### Density of states near the Fermi level, volume per atom and density calculated for crystals that contain tantalum

For 12 crystals that contain tantalum, the density of states near the Fermi level, volume per atom and density were obtained from PBE calculations in VASP and are collected in the following table. The values of the mean atomic mass follow from the formula of each crystal and are not computed quantities.

<table>
<tr><th>crystal</th><th>structure</th><th>DOS within 0.2 eV of the Fermi level (states/eV per atom)</th><th>mean atomic mass (u)</th><th>volume per atom (Å³)</th><th>density (g/cm³)</th></tr>
<tr><td>TaCrMoC3</td><td>P3m1</td><td>0.46</td><td>61</td><td>10.2</td><td>9.9</td></tr>
<tr><td>TaMo3C4</td><td>Cmmm</td><td>0.55</td><td>65</td><td>10.6</td><td>10.1</td></tr>
<tr><td>TaRuN2</td><td>P3m1</td><td>0.38</td><td>78</td><td>12.6</td><td>10.2</td></tr>
<tr><td>TaAgRu2</td><td>Heusler</td><td>1.37</td><td>123</td><td>15.7</td><td>13.0</td></tr>
<tr><td>TaVSi2</td><td>R-3m</td><td>0.81</td><td>72</td><td>15.8</td><td>7.6</td></tr>
<tr><td>Ta3NbP4</td><td>Pmm2</td><td>0.18</td><td>95</td><td>16.0</td><td>9.9</td></tr>
<tr><td>Ta2CuPt</td><td>P4/mmm</td><td>0.91</td><td>155</td><td>16.2</td><td>15.9</td></tr>
<tr><td>Ti2TaAlW4</td><td>P4/mmm</td><td>1.20</td><td>130</td><td>16.3</td><td>13.3</td></tr>
<tr><td>TaMoSi2</td><td>R-3m</td><td>0.91</td><td>83</td><td>16.4</td><td>8.4</td></tr>
<tr><td>Ta5W3</td><td>P2/m</td><td>0.80</td><td>182</td><td>17.4</td><td>17.4</td></tr>
<tr><td>Ta3Mo</td><td>P4/mmm</td><td>1.15</td><td>160</td><td>17.6</td><td>15.1</td></tr>
<tr><td>TaSbSe5</td><td>I4mm</td><td>0.45</td><td>100</td><td>47.0</td><td>3.5</td></tr>
</table>

Crystals with a higher mean atomic mass tend to have a larger volume per atom as well. Contrary to this tendency, TaAgRu2 has a higher mean atomic mass than TaMoSi2 (123 u against 83 u), while its volume per atom is smaller (15.7 Å³ against 16.4 Å³). Likewise, Ta2CuPt has a higher mean atomic mass than TaSbSe5 (155 u and 100 u, respectively), yet the volume per atom of Ta2CuPt is smaller (16.2 Å³ compared with 47.0 Å³).

Measured volumes are, as a rule, slightly smaller than those calculated with PBE. The calculated densities are accordingly somewhat too low.